The surface energy and mean nearest-neighbour distance of films with (111) faces

Here we compare 10 films with (111) faces. For each, the table gives the surface energy and mean nearest-neighbour distance. These were calculated with SevenNet-0, using SevenNet.

\begin{tabular}{lrrrr}
\hline
crystal & crystal structure & film & surface energy (J/m²) & mean nearest-neighbour distance (Å) \\
\hline
La3In(111) & Cu3Au type & 5.9 Å & 0.41 & 3.33 \\
MgCd3(111) & Cu3Au type & 10.3 Å & 0.41 & 3.13 \\
LaPd3(111) & Cu3Au type & 12.2 Å & 0.92 & 2.90 \\
Mg3Pd(111) & Cu3Au type & 4.8 Å & 0.82 & 2.89 \\
CrAu3(111) & Cu3Au type & 7.0 Å & 0.75 & 2.88 \\
Al(111) & fcc & 16.2 Å & 0.59 & 2.84 \\
FePd3(111) & Cu3Au type & 6.6 Å & 1.45 & 2.67 \\
Fe3Si(111) & Cu3Au type & 6.2 Å & 1.76 & 2.49 \\
W(111) & bcc & 3.6 Å & 4.81 & 2.36 \\
CeB6(111) & Pm-3m & 7.1 Å & 1.46 & 1.78 \\
\hline
\end{tabular}

A larger mean nearest-neighbour distance usually means a lower surface energy in this table. The link is a tendency, not an exact one. An exception appears with LaPd3(111) and Al(111). Of the two, LaPd3(111) has the larger mean nearest-neighbour distance: 2.90 Å versus 2.84 Å. Its surface energy, however, is higher: 0.92 J/m² versus 0.59 J/m².